# Computed densities across crystals of two elements

This table holds calculated densities for 11 crystals of two elements. The method was PBE, and the program was VASP. The mean atomic mass is not a calculated result. It follows from the formula.

| crystal | density (g/cm³) | mean atomic mass (u) |
|---|---|---|
| GaO4 (Pm-3m) | 3.7 | 26.74 |
| KSi3 (P4_2/mmc) | 2.2 | 30.84 |
| EuBe3 (Cu3Au type) | 4.5 | 44.75 |
| HgH3 (P6/mmm) | 7.6 | 50.90 |
| Ni4Cu (I4/m) | 8.9 | 59.66 |
| NaTe2 (P4/mmm) | 4.6 | 92.73 |
| AgSb2 (P4/mmm) | 7.2 | 117.13 |
| NaTa2 (P6_3/mmc) | 10.4 | 128.30 |
| Hf3F (P4/mmm) | 12.1 | 138.62 |
| TlRe3 (I4/mmm) | 19.3 | 190.75 |
| AuOs2 (fluorite) | 17.8 | 192.48 |

Of all entries, TlRe3 shows the highest density, 19.3 g/cm³. At the other end is KSi3, with 2.2 g/cm³. A higher density usually goes with a higher mean atomic mass in this table. Compare HgH3 and NaTe2. HgH3 has the higher density, 7.6 g/cm³ against 4.6 g/cm³. Its mean atomic mass, 50.90 u, is still lower than the 92.73 u of NaTe2. NaTe2 has a higher mean atomic mass than HgH3. Its volume per atom is larger, 33.6 Å³ against 11.1 Å³. Since density is mass over volume per atom, NaTe2 ends up less dense.